**Calculated density of states near the Fermi level and Fermi velocity of crystals of two elements**

Calculated values of density of states near the Fermi level and Fermi velocity for 12 crystals of two elements follow. Method: PBE. Program: Quantum ESPRESSO. The formula, not the calculation, gives the mean atomic mass.

```
crystal     structure  DOS within 0.2 eV of the Fermi level (states/eV per atom)  mean Fermi velocity (×10⁵ m/s)  mean atomic mass (u)
LiCu             R-3m                                                      0.339                             8.9                    35
AlCo          WC type                                                      0.628                             4.5                    43
NbSi2          I4/mmm                                                      0.314                             6.7                    50
Fe2Ni    antifluorite                                                      1.111                             2.6                    57
ZrCo        CsCl type                                                      0.926                             3.8                    75
Mg2Bi          I4/mmm                                                      0.444                             9.7                    86
CuRu2        fluorite                                                      1.558                             3.4                    89
VAg3       Cu3Au type                                                      0.687                             3.4                    94
LiPt        CsCl type                                                      0.357                            10.2                   101
TaNb        CsCl type                                                      1.500                             5.3                   137
GaPb        NiAs type                                                      0.416                             9.6                   138
AgPt          WC type                                                      0.427                             8.3                   151
```

Of these crystals, LiPt has the highest Fermi velocity, at 10.2 ×10⁵ m/s, and Fe2Ni the lowest Fermi velocity, at 2.6 ×10⁵ m/s. The density of states near the Fermi level mostly falls as the Fermi velocity rises, being lower in crystals whose Fermi velocity is higher. The tendency fails for Mg2Bi compared with NbSi2: Fermi velocity 9.7 ×10⁵ m/s against 6.7 ×10⁵ m/s, yet density of states near the Fermi level 0.444 states/eV per atom against 0.314 states/eV per atom, so its density of states near the Fermi level is higher despite its higher Fermi velocity.